Table of longitudinal speed of sound and band gap for crystals that contain germanium

The table covers 10 crystals that contain germanium. Each row gives the longitudinal speed of sound and band gap as calculated with LDA in CP2K.

| crystal | structure | longitudinal speed of sound (km/s) | band gap (eV) |
|---|---|---|---|
| Ge3Sn5 | P-43m | 4.1 | 0.000 |
| Ge2TeSe | P4/mmm | 4.6 | 0.000 |
| SiGeSn2 | P-4m2 | 4.7 | 0.187 |
| NiGe2 | fluorite | 4.8 | 0.000 |
| CaGe2 | P6_3mc | 4.9 | 0.000 |
| Ge7C | P-43m | 5.4 | 0.000 |
| SiGe | Pmm2 | 6.4 | 0.361 |
| Si3Ge | P2/m | 7.4 | 0.418 |
| Si4GeSnC2 | I-4 | 7.5 | 0.179 |
| ZrGeO4 | Cmmm | 8.1 | 1.283 |

There is a tendency for the band gap to be larger where the longitudinal speed of sound is higher. Compare Ge7C with SiGeSn2: at 5.4 km/s against 4.7 km/s, the longitudinal speed of sound of Ge7C is higher, while its band gap of 0.000 eV is smaller than the 0.187 eV of SiGeSn2. Measured band gaps are usually larger than those calculated with LDA.